Effective electron mass and minimum direct gap for a set of crystals that contain antimony

The table below gives the effective electron mass and minimum direct gap of 12 crystals that contain antimony. All values were calculated with r2SCAN+rVV10 in VASP. All structures come from a preceding relaxation carried out with r2SCAN.

| crystal | structure | electron mass (mₑ) | minimum direct gap (eV) |
|---|---|---|---|
| TaAl2SbO8 | P2 | 0.795 | 4.0 |
| KSbO3 | R-3 | 0.438 | 3.7 |
| K2NbSbO6 | Amm2 | 0.268 | 2.2 |
| K2AgSbS4 | Fddd | 0.390 | 2.1 |
| Ga3SbN4 | Cm | 0.352 | 1.4 |
| Sr4Sb2O | I4/mmm | 0.237 | 1.4 |
| Zr2SbAs3S12 | Pm | 0.856 | 1.4 |
| LiSbS3 | R3c | 0.656 | 0.8 |
| Sr3Sb4 | Fdd2 | 0.247 | 0.7 |
| AgSbO3 | R-3 | 0.242 | 0.5 |
| AlGa5Sb6 | P3m1 | 0.032 | 0.5 |
| NaCdSb | P4/nmm | 0.202 | 0.4 |

There is a tendency for the effective electron mass to be larger when the minimum direct gap is larger. One exception is K2NbSbO6. Its minimum direct gap is larger than that of LiSbS3 (2.2 eV against 0.8 eV), and still its effective electron mass, at 0.268 mₑ, is smaller than that of LiSbS3, at 0.656 mₑ.